GPAW was used to calculate band gaps at the PBE level for 17 crystals of space group P3m1 that contain sulfur, and the table reports the values obtained. Mean atomic masses are obtained from the formulas, not from the calculations.

\begin{tabular}{lrr}
\hline
crystal & band gap (eV) & mean atomic mass (u) \\
\hline
Cd3TeS2 & 0.000 & 88.2 \\
Pb3TeSeS & 0.531 & 143.4 \\
ZrNbSnS6 & 0.000 & 55.0 \\
Zn6Se5S & 1.238 & 68.3 \\
Hg6Se5S & 0.000 & 135.9 \\
Mg6SeS5 & 2.707 & 32.1 \\
Mg6Te2SeS3 & 1.416 & 48.0 \\
Hg2SeS & 0.000 & 128.1 \\
ZnBeS2 & 3.097 & 34.6 \\
Be2Cd2TeS3 & 0.000 & 58.3 \\
Cd6Se5S & 0.572 & 91.8 \\
Al2CS & 1.655 & 24.5 \\
Mg3CdSe2S2 & 2.058 & 50.9 \\
Cd2HgTe2S & 0.000 & 118.8 \\
MnZnS2 & 0.218 & 46.1 \\
Ge2SnTeS2 & 0.422 & 75.9 \\
Hg4Te2SeS & 0.000 & 146.1 \\
\hline
\end{tabular}

On the whole, band gap decreases as mean atomic mass increases. Entries with a higher mean atomic mass mostly show a smaller band gap. Pb3TeSeS and ZrNbSnS6 deviate from this tendency. Pb3TeSeS has the higher mean atomic mass of the two (143.4 u against 55.0 u), yet its band gap is larger than that of ZrNbSnS6 (0.531 eV against 0.000 eV).

It cannot be concluded from these calculations that all of these crystals can be made. Some exist only on paper.